Computed minimum optical phonon frequency, mean nearest-neighbour distance and maximum zone-centre phonon frequency without LO shift for crystals that contain sulfur

The table below lists the calculated minimum optical phonon frequency, mean nearest-neighbour distance and maximum zone-centre phonon frequency without LO shift of 9 crystals that contain sulfur. All values were obtained with rVV10 in the unnamed plane-wave code.

| crystal | min. optical phonon at Γ (cm⁻¹) | mean nearest-neighbour distance (Å) | max. phonon at Γ, no LO shift (cm⁻¹) |
|---|---|---|---|
| Pt2TeSeS2 (P3m1) | −203 | 2.589 | 264.56 |
| GeSb2S4 (I-4m2) | −168 | 2.747 | 211.69 |
| Sb2As2S3 (R-3m) | −84 | 2.706 | 267.56 |
| Hf3TiS8 (P-3m1) | −52 | 2.541 | 327.60 |
| Zr2SeS3 (P3m1) | 28 | 2.610 | 321.75 |
| Cd4Te2SeS (Pmm2) | 30 | 2.760 | 216.49 |
| GeSnS2 (Pmc2_1) | 39 | 2.524 | 294.70 |
| GaInS3 (Cmc2_1) | 40 | 2.370 | 360.27 |
| ZnSnS2 (Pm) | 47 | 2.395 | 298.33 |

The values of the mean nearest-neighbour distance span from 2.370 Å, found for GaInS3, to 2.760 Å, found for Cd4Te2SeS. In general, the mean nearest-neighbour distance is smaller where the maximum zone-centre phonon frequency without LO shift is higher, although the trend is not strict. The trend does not hold for Hf3TiS8 and ZnSnS2. Although the maximum zone-centre phonon frequency without LO shift of Hf3TiS8, 327.60 cm⁻¹, is higher than that of ZnSnS2, 298.33 cm⁻¹, its mean nearest-neighbour distance is larger, at 2.541 Å against 2.395 Å. A negative entry among the phonon frequencies listed here denotes an imaginary frequency, and its presence shows that the crystal is not stable in the given structure.